For this entry we calculated the lattice parameter a, band gap and maximum atomic spin moment of 8 crystals with the spinel structure, using r2SCAN+rVV10 as implemented in the unnamed plane-wave code.

\begin{tabular}{lrrr}
\hline
crystal & a (Å) & band gap (eV) & max. spin moment of an atom (μB) \\
\hline
Cr2CdS4 & 10.2454 & 1.28 & 2.79 \\
MnCr2S4 & 10.0921 & 1.07 & 4.13 \\
ZnCr2S4 & 9.9669 & 0.88 & 2.76 \\
Fe2CoO4 & 8.4272 & 0.45 & 3.94 \\
V2CoO4 & 8.3641 & 0.00 & 2.45 \\
Ga2CoO4 & 8.3181 & 1.48 & 2.45 \\
CoNi2O4 & 8.1223 & 0.00 & 2.18 \\
Al2CoO4 & 8.0773 & 2.08 & 2.44 \\
\hline
\end{tabular}

Plotting the maximum atomic spin moment against the band gap for this set gives no clear pattern.